For this comparison I took 14 crystals that contain bromine and calculated their density and volume per atom with PBEsol, using VASP. The mean atomic mass in the table follows from the formula alone, not from any calculation.

```
crystal	structure	density (g/cm³)	mean atomic mass (u)	volume per atom (Å³)
RbBr	P6_3/mmc	2.8	82.69	50
K2Br	antifluorite	1.9	52.70	45
RbBr	NiAs type	3.4	82.69	40
CsBr	CsCl type	4.6	106.41	38
KSnBr5	P1	3.7	79.62	36
Cs2SnBr6	Fm-3m	4.5	95.99	35
RbBr	Amm2	3.9	82.69	35
Cs2AgSbBr6	Fm-3m	4.8	97.49	34
RbBr	CsCl type	4.1	82.69	34
CsGeBr3	R3m	4.5	89.05	33
KBr	R-3m	3.0	59.50	33
CaScBr5	P1	3.5	69.22	33
GeBr2	rutile	4.3	77.48	30
KMgBr3	cubic perovskite	3.4	60.62	29
```

The mean atomic mass and the density largely move in step: the higher the one, the higher the other, as a rule. The tendency does not hold for RbBr (P6_3/mmc) compared with CaScBr5. Although the mean atomic mass of RbBr (P6_3/mmc) is higher (82.69 u against 69.22 u), its density, 2.8 g/cm³, is lower than the 3.5 g/cm³ of CaScBr5. It may seem surprising that RbBr (P6_3/mmc), with its heavier atoms, is the less dense of the two. The explanation is the space each atom occupies, 50 Å³ for RbBr (P6_3/mmc) against 33 Å³ for CaScBr5. Because density is mean atomic mass over volume per atom, the larger volume outweighs the heavier mass. Averaging the density gives 4.6 g/cm³ for the 4 crystals that contain caesium and 3.4 g/cm³ for all the others.